Calculated Fermi velocity and degree of spin polarisation near the Fermi level for 8 crystals of four elements (rev-vdW-DF2, VASP).

```
crystal   structure  mean Fermi velocity (×10⁵ m/s)  degree of spin polarisation (%)
TiSiSnC        Pmm2                            2.41                              5.8
InFePBr        P4mm                            2.69                              9.1
MnFeTeSe       Pmm2                            3.32                             15.9
FeBPN         P-6m2                            3.45                             20.7
FeCuTeSe       Pmm2                            2.52                             24.0
CoNiSbI        P3m1                            2.29                             24.8
FeNiTeSe       Pmm2                            2.59                             38.1
VSiSnC         P3m1                            2.43                             45.1
```

Plotted against the Fermi velocity, the degree of spin polarisation near the Fermi level would show no clear pattern for these entries. Of all entries, FeBPN shows the highest Fermi velocity (3.45 ×10⁵ m/s) and CoNiSbI the lowest (2.29 ×10⁵ m/s). Caution: some of these crystals exist only on paper, and the calculations cannot tell which of them can be made.